# Crystals that contain fluorine: Debye temperature, bulk modulus and Young's modulus

Each of the 11 crystals that contain fluorine in the table was calculated with PET-MAD-S 1.6 using UPET 0.3.1, and the columns give their Debye temperature, bulk modulus and Young's modulus.

| crystal | elastic Debye temperature (K) | bulk modulus (GPa) | Young's modulus (GPa) |
|---|---|---|---|
| Cs3KF4 (Pm-3m) | 191.34 | 25.53 | 31.1 |
| CsRbHfF6 (P3m1) | 202.26 | 27.42 | 34.3 |
| CsRb2KZr2F12 (P3m1) | 238.00 | 27.76 | 35.4 |
| Na4Br3F (Pm-3m) | 248.41 | 24.67 | 36.0 |
| Ba2HI2F (P2_1/m) | 186.29 | 27.34 | 39.4 |
| Na3ClF2 (C2/m) | 342.62 | 37.39 | 43.8 |
| CsK3F4 (Pm-3m) | 278.68 | 32.61 | 44.0 |
| K2AlF5 (P4/mmm) | 385.59 | 36.15 | 55.8 |
| NaF (rock salt) | 495.06 | 53.51 | 84.4 |
| YSc2F9 (Cmmm) | 466.58 | 88.75 | 95.9 |
| LuAuPF (R3m) | 276.17 | 151.55 | 127.4 |

On the whole, the Debye temperature is higher where the Young's modulus is higher. LuAuPF and K2AlF5 go against this trend. LuAuPF has the higher Young's modulus of the two (127.4 GPa against 55.8 GPa), yet its Debye temperature, 276.17 K, is lower than that of K2AlF5, 385.59 K.